The following table summarizes calculated distance to the site's neighbours and gap between filled and empty levels for 6 point defects in crystals that contain hafnium. The calculations employed PBEsol as implemented in VASP 6.6.1.

```
crystal,crystal structure,defect,mean distance to neighbours (Å),gap between filled and empty levels (eV)
Hf4CoIr3Sb4,P-43m,"Te-doped, cell of 24 atoms",2.9504,0.00
BaNaHfNbO6,F-43m,"Ta-doped, cell of 40 atoms",1.9891,2.49
HfPtSi,Pnma,25% Au,2.5356,0.00
Zr3HfO8,P-4m2,16.7% La,2.3386,0.00
Hf2GeSnO6,–,"Zr-doped, sheet, cell of 30 atoms",2.0936,3.00
HfSn3O8,Pmmm,"Pd-doped, cell of 24 atoms",2.0116,0.79
```

The distance to the site's neighbours generally runs counter to the gap between filled and empty levels, being smaller in crystals whose gap between filled and empty levels is larger. This tendency is not without exceptions. Although Zr-doped Hf2GeSnO6 has the larger gap between filled and empty levels (3.00 eV against 2.49 eV for Ta-doped BaNaHfNbO6), its distance to the site's neighbours of 2.0936 Å is larger than that of Ta-doped BaNaHfNbO6, 1.9891 Å.